The following table covers 13 films that contain manganese and gives their maximum atomic spin moment and surface energy as calculated with PBEsol in Quantum ESPRESSO.

| crystal | crystal structure | film | max. spin moment of an atom (μB) | surface energy (J/m²) |
|---|---|---|---|---|
| MnTe(11-20) | wurtzite | 4.4 Å | 4.337 | 0.344 |
| MnCdTe2(11-20) | P3m1 | 9.0 Å | 4.267 | 0.287 |
| Mn2SeS(11-20) | P3m1 | 6.0 Å | 3.887 | 0.456 |
| MnCoNiPd(110) | Pmm2 | 8.5 Å | 3.616 | 1.975 |
| MnNiSb(110) | half-Heusler | 10.3 Å | 3.600 | 1.434 |
| CaMnSn(100) | P4/nmm | 6.7 Å | 3.390 | 0.961 |
| MnAs(100) | Pnma | 5.4 Å | 2.992 | 2.017 |
| CaMn2Ge2(100) | I4/mmm | 5.9 Å | 2.812 | 1.603 |
| MnS2(001) | Pa-3 | 10.9 Å | 2.631 | 1.168 |
| MnO2(001) | Pnma | 9.3 Å | 2.387 | 0.723 |
| MnFe2(001) | Fmmm | 17.8 Å | 2.295 | 2.930 |
| MnMo(010) | Cmmm | 10.6 Å | 1.971 | 2.932 |
| Mn3Si(110) | Fm-3m | 7.9 Å | 1.866 | 3.034 |

Mn3Si(110) has the highest surface energy in the table, at 3.034 J/m², and MnCdTe2(11-20) the lowest, at 0.287 J/m². In general, where the maximum atomic spin moment is larger, the surface energy is lower. Compare MnCoNiPd(110) and MnO2(001). The maximum atomic spin moment of MnCoNiPd(110) is larger, 3.616 μB against 2.387 μB, yet its surface energy of 1.975 J/m² is higher than the 0.723 J/m² of MnO2(001).